Below are 12 crystals that contain copper. Their mean nearest-neighbour distance, formation energy and minimum optical phonon frequency were calculated using PET-OMat-S as implemented in UPET.

```json
[
  {"crystal": "LaCu3Sn2", "structure": "P6/mmm", "mean nearest-neighbour distance (Å)": 2.782, "formation energy (eV/atom)": -0.157, "min. optical phonon at Γ (cm⁻¹)": -51.6},
  {"crystal": "AlCu7Ag8", "structure": "P3m1", "mean nearest-neighbour distance (Å)": 2.674, "formation energy (eV/atom)": 0.070, "min. optical phonon at Γ (cm⁻¹)": 15.9},
  {"crystal": "In4NiCu7", "structure": "P-3m1", "mean nearest-neighbour distance (Å)": 2.641, "formation energy (eV/atom)": 0.038, "min. optical phonon at Γ (cm⁻¹)": 25.1},
  {"crystal": "MgCu3HgS5", "structure": "R3m", "mean nearest-neighbour distance (Å)": 2.312, "formation energy (eV/atom)": -0.357, "min. optical phonon at Γ (cm⁻¹)": 30.2},
  {"crystal": "Al8Cu3Pt", "structure": "C222", "mean nearest-neighbour distance (Å)": 2.563, "formation energy (eV/atom)": -0.281, "min. optical phonon at Γ (cm⁻¹)": 44.0},
  {"crystal": "TlCuSe2", "structure": "I-42d", "mean nearest-neighbour distance (Å)": 2.512, "formation energy (eV/atom)": -0.233, "min. optical phonon at Γ (cm⁻¹)": 44.6},
  {"crystal": "Cu3Ag3Sn2", "structure": "Amm2", "mean nearest-neighbour distance (Å)": 2.752, "formation energy (eV/atom)": 0.050, "min. optical phonon at Γ (cm⁻¹)": 48.1},
  {"crystal": "CsCu4As3", "structure": "P4/mmm", "mean nearest-neighbour distance (Å)": 2.585, "formation energy (eV/atom)": -0.096, "min. optical phonon at Γ (cm⁻¹)": 49.1},
  {"crystal": "CuAg2Sn", "structure": "Pmn2_1", "mean nearest-neighbour distance (Å)": 2.855, "formation energy (eV/atom)": 0.038, "min. optical phonon at Γ (cm⁻¹)": 54.2},
  {"crystal": "InCu2Ag", "structure": "P-3m1", "mean nearest-neighbour distance (Å)": 2.740, "formation energy (eV/atom)": 0.204, "min. optical phonon at Γ (cm⁻¹)": 60.1},
  {"crystal": "Al4Ni4CuIr", "structure": "Cm", "mean nearest-neighbour distance (Å)": 2.473, "formation energy (eV/atom)": -0.582, "min. optical phonon at Γ (cm⁻¹)": 90.2},
  {"crystal": "AlCu2Ru", "structure": "Heusler", "mean nearest-neighbour distance (Å)": 2.564, "formation energy (eV/atom)": -0.027, "min. optical phonon at Γ (cm⁻¹)": 177.1}
]
```

- InCu2Ag has the highest formation energy in the table (0.204 eV/atom), and Al4Ni4CuIr the lowest formation energy (-0.582 eV/atom).
- The formation energy generally follows the mean nearest-neighbour distance: where one is larger, the other is usually higher.
- Not every pair fits. LaCu3Sn2 has a mean nearest-neighbour distance of 2.782 Å and In4NiCu7 one of 2.641 Å, yet the formation energy of LaCu3Sn2 (-0.157 eV/atom) is lower than that of In4NiCu7 (0.038 eV/atom).
- Splitting the table, the 4 crystals that contain silver give a mean formation energy of 0.090 eV/atom, the remainder -0.212 eV/atom.

The phonon frequencies below give imaginary modes as negative values. Such a mode means the structure cannot be stable in this form.